# Table of band gap and volume per atom for crystals of space group P-43m

VASP 6.6.1 was used to calculate band gap and volume per atom at the rSCAN level for 9 crystals of space group P-43m, and the table reports the values obtained. The mean atomic mass is not a calculated result. It follows directly from the chemical formula.

```
crystal    band gap (eV)  volume per atom (Å³)  mean atomic mass (u)
Na2Cd3Te4            1.3                  34.6                  99.3
Ga4SbAs3             0.4                  24.3                  78.2
GaIn3P4              1.2                  24.2                  67.3
In3BP4               0.7                  21.5                  59.9
Be4Te3Se             2.3                  21.2                  62.2
Al3GaP4              1.9                  20.4                  34.3
Be4TeSe3             2.5                  18.5                  50.1
AlIn3N4              0.9                  14.1                  53.4
LiAlF4               8.2                  11.4                  18.3
```

The largest volume per atom in the table belongs to Na2Cd3Te4 (34.6 Å³), the smallest to LiAlF4 (11.4 Å³). On the whole, volume per atom follows mean atomic mass. Entries with a higher mean atomic mass mostly show a larger volume per atom. Compare AlIn3N4 (mean atomic mass 53.4 u, volume per atom 14.1 Å³) with Al3GaP4 (mean atomic mass 34.3 u, volume per atom 20.4 Å³). Here the crystal with the higher mean atomic mass has the smaller volume per atom. Splitting the table into the 3 crystals that contain aluminium and the remainder gives mean volumes per atom of 15.3 Å³ and 24.1 Å³, respectively.